## Debye temperature and density for a set of crystals that contain selenium

For 13 crystals that contain selenium, we calculated the Debye temperature and density with PET-OMAD-S, using UPET 0.3.1. The results are collected in the table below.

| crystal | structure | elastic Debye temperature (K) | density (g/cm³) |
|---|---|---|---|
| Cu2HgSiTeSeS2 | Cm | 234.9 | 6.03 |
| Cd3TeSeS | Imm2 | 179.4 | 5.53 |
| Ge4SnSe4S | C2/m | 272.5 | 5.74 |
| Mg4TeSe2S | Cm | 233.1 | 3.22 |
| Y4Se3 | R-3m | 274.4 | 5.66 |
| Tl3SbSe3 | R3m | 114.0 | 7.99 |
| Ge2TeSe | Pm | 229.3 | 5.92 |
| CdPtTeSe | P4/mmm | 203.4 | 9.84 |
| ZnHgSeS | R3m | 206.1 | 6.59 |
| Hg3TeSeS | Imm2 | 131.1 | 7.90 |
| Hg5TeSe4 | I-4m2 | 134.5 | 8.02 |
| CdHg2SeS2 | Cmc2_1 | 162.5 | 6.94 |
| AlInSe3 | R-3 | 253.8 | 5.52 |

In most cases, the crystal with the higher Debye temperature has the lower density. An example that does not fit is Cu2HgSiTeSeS2, whose Debye temperature (234.9 K) is higher than that of Cd3TeSeS (179.4 K), although its density (6.03 g/cm³) is higher than that of Cd3TeSeS (5.53 g/cm³).